### Calculated elastic constant C12 and transverse speed of sound of crystals of space group P6_3mc

Below are 15 crystals of space group P6_3mc with their elastic constant C12 and transverse speed of sound. Every value comes from a PET-MAD-S 1.6 calculation in UPET.

\begin{tabular}{lrr}
\hline
crystal & C12 (GPa) & transverse speed of sound (km/s) \\
\hline
TiNbAlC & 67 & 4.71 \\
K6MgTe4 & 13 & 1.54 \\
K6ZnTe4 & 12 & 1.58 \\
ScGaAu & 100 & 2.08 \\
TiSi2C3 & 105 & 5.94 \\
Ge3Pb & 37 & 1.98 \\
H4NF & 31 & 2.25 \\
ScAuC & 84 & 2.09 \\
BeAgSb & 68 & 1.64 \\
SiC & 108 & 7.31 \\
TaGeC2 & 84 & 3.32 \\
LuCdGe & 80 & 1.77 \\
NaSnSb & 18 & 1.78 \\
K6HgTe4 & 14 & 1.38 \\
KSnBi & 13 & 1.55 \\
\hline
\end{tabular}

As a rule, though not without exceptions, a higher elastic constant C12 goes with a higher transverse speed of sound in this table. The tendency does not hold for ScGaAu and TiNbAlC. The elastic constant C12 of ScGaAu is higher (100 GPa against 67 GPa), but its transverse speed of sound is lower (2.08 km/s against 4.71 km/s). LuCdGe and H4NF also break the trend. The elastic constant C12 of LuCdGe is higher (80 GPa vs. 31 GPa), but its transverse speed of sound is lower (1.77 km/s vs. 2.25 km/s). For TiNbAlC and BeAgSb, the elastic constants C12 almost match at 67 GPa and 68 GPa, yet the transverse speeds of sound are clearly apart, 4.71 km/s against 1.64 km/s.